This table holds calculated shear modulus, transverse speed of sound and band gap for 12 crystals that contain sulfur. I ran the calculations in the unnamed plane-wave code at the PBEsol level.

```
crystal       structure  shear modulus (GPa)  transverse speed of sound (km/s)  band gap (eV)
GeS           rock salt                   54                               3.4           0.00
HfSF2            P4/mmm                   47                               3.1           1.54
Mg2Zn2SiGeS8       C2/m                   25                               2.7           0.00
NaH3SO5              Cc                   13                               2.4           5.58
Mg4CdSe2S3          R3m                   17                               2.3           2.06
MgZn5Te3S3         P31m                   23                               2.2           0.18
BeCd3Se2S2         Cmm2                   22                               2.1           1.27
FeCu3Se2S2         Cmm2                   20                               2.0           0.00
InCuSeS              C2                   21                               2.0           0.00
MgCdHg3S5          Imm2                   17                               1.7           0.34
In4Te3S3             P1                   13                               1.6           0.88
Hg4Te2SeS          P3m1                   13                               1.3           0.00
```

Crystals with a higher shear modulus mostly have a higher transverse speed of sound as well. One deviation concerns InCuSeS and NaH3SO5: with 21 GPa against 13 GPa, InCuSeS has the higher shear modulus, yet its transverse speed of sound, 2.0 km/s, is lower than the 2.4 km/s of NaH3SO5. Not all of the crystals here are known to be makeable, and calculations of this kind do not decide it. Some exist only on paper.